Crystals of space group C2/m, with computed volume per atom, effective electron mass, density and minimum optical phonon frequency

For 7 crystals of space group C2/m, the volume per atom, effective electron mass, density and minimum optical phonon frequency were calculated with PBEsol, using Quantum ESPRESSO, and the results are collected in the following table.

```
crystal    volume per atom (Å³)  electron mass (mₑ)  density (g/cm³)  min. optical phonon at Γ (cm⁻¹)
KHgTe                     34.58               0.170             5.88                            41.13
SiGe3O8                    9.02               0.288             5.73                           168.20
KY2AgO4                   14.81               0.441             5.45                           -32.40
AlInO3                    11.78               0.289             5.35                            77.20
Si3GeO8                    8.24               0.450             4.79                           199.66
Li2MgGeO4                  8.81               0.419             4.12                           221.76
Y2Si2O7                   12.96               0.520             4.03                           110.28
```

As a rule, though not without exceptions, the minimum optical phonon frequency is lower for those crystals whose volume per atom is larger. The trend does not hold for KHgTe and KY2AgO4: although KHgTe has the larger volume per atom of the two (34.58 Å³ against 14.81 Å³), its minimum optical phonon frequency of 41.13 cm⁻¹ is higher than the -32.40 cm⁻¹ of KY2AgO4. A mean minimum optical phonon frequency of 196.54 cm⁻¹ is obtained for the 3 crystals that contain germanium, and one of 49.05 cm⁻¹ for the rest. The highest minimum optical phonon frequency in the table is found for Li2MgGeO4, at 221.76 cm⁻¹, and the lowest minimum optical phonon frequency for KY2AgO4, at -32.40 cm⁻¹. It should be observed that the negative entries in the phonon table stand for imaginary frequencies. Their presence means that the structure is unstable in this form.